The table covers 7 crystals of two elements. For each one it lists the elastic constant C13, minimum optical phonon frequency and entropy at 298 K, as calculated in UPET with PET-OMAD-S.

```json
[
  {"crystal": "HfB2", "structure": "P6/mmm", "C13 (GPa)": 127.06, "min. optical phonon at Γ (cm⁻¹)": 417.6, "entropy at 298 K (J/(K·mol of atoms))": 15.3},
  {"crystal": "VPd", "structure": "P4/mmm", "C13 (GPa)": 128.32, "min. optical phonon at Γ (cm⁻¹)": 176.9, "entropy at 298 K (J/(K·mol of atoms))": 29.9},
  {"crystal": "ZnNi", "structure": "P4/mmm", "C13 (GPa)": 137.93, "min. optical phonon at Γ (cm⁻¹)": 219.8, "entropy at 298 K (J/(K·mol of atoms))": 30.1},
  {"crystal": "Na3As", "structure": "P6_3/mmc", "C13 (GPa)": 5.91, "min. optical phonon at Γ (cm⁻¹)": 59.9, "entropy at 298 K (J/(K·mol of atoms))": 40.0},
  {"crystal": "In3Pd2", "structure": "P-3m1", "C13 (GPa)": 67.10, "min. optical phonon at Γ (cm⁻¹)": 87.4, "entropy at 298 K (J/(K·mol of atoms))": 42.1},
  {"crystal": "Cd3Pd2", "structure": "P-3m1", "C13 (GPa)": 60.02, "min. optical phonon at Γ (cm⁻¹)": 81.7, "entropy at 298 K (J/(K·mol of atoms))": 43.3},
  {"crystal": "AuSn", "structure": "NiAs type", "C13 (GPa)": 63.20, "min. optical phonon at Γ (cm⁻¹)": 48.7, "entropy at 298 K (J/(K·mol of atoms))": 47.9}
]
```

In most cases, going to a crystal with a higher minimum optical phonon frequency brings a lower entropy at 298 K. ZnNi and VPd run against this: ZnNi has the higher minimum optical phonon frequency (219.8 cm⁻¹ against 176.9 cm⁻¹), yet its entropy at 298 K is higher (30.1 J/(K·mol of atoms) against 29.9 J/(K·mol of atoms)). The entropy at 298 K runs from 15.3 J/(K·mol of atoms) for HfB2 up to 47.9 J/(K·mol of atoms) for AuSn.